# Crystals that contain silver, band gap and effective hole mass

Below are band gap and effective hole mass for 6 crystals that contain silver. The values were computed with PBE+D3, using CP2K. Geometry relaxation was done separately, with PBE. The column of mean atomic mass follows directly from each formula.

```
crystal,band gap (eV),hole mass (mₑ),mean atomic mass (u)
Na2Ag2BrCl3 (Pmm2),2.1,2.34,56.00
Li2Ag2BrCl3 (Pmm2),2.0,1.00,51.98
RbAg3O2 (P-3m1),1.3,0.78,73.51
K2Na5AgSe4 (Cm),1.0,1.29,51.41
KNaAg2Se2 (Cm),0.5,0.69,72.63
Ag4I3Cl (Pm-3m),0.4,0.42,105.95
```

The largest band gap belongs to Na2Ag2BrCl3, at 2.1 eV. The smallest belongs to Ag4I3Cl, at 0.4 eV. The table shows a tendency toward a larger effective hole mass in crystals with a larger band gap. The tendency does not hold for Li2Ag2BrCl3 and K2Na5AgSe4. Although the band gap of Li2Ag2BrCl3 (2.0 eV) is larger than that of K2Na5AgSe4 (1.0 eV), its effective hole mass (1.00 mₑ) is smaller than that of K2Na5AgSe4 (1.29 mₑ). Whether each crystal can be synthesized is not established by these calculations, and some are known only on paper.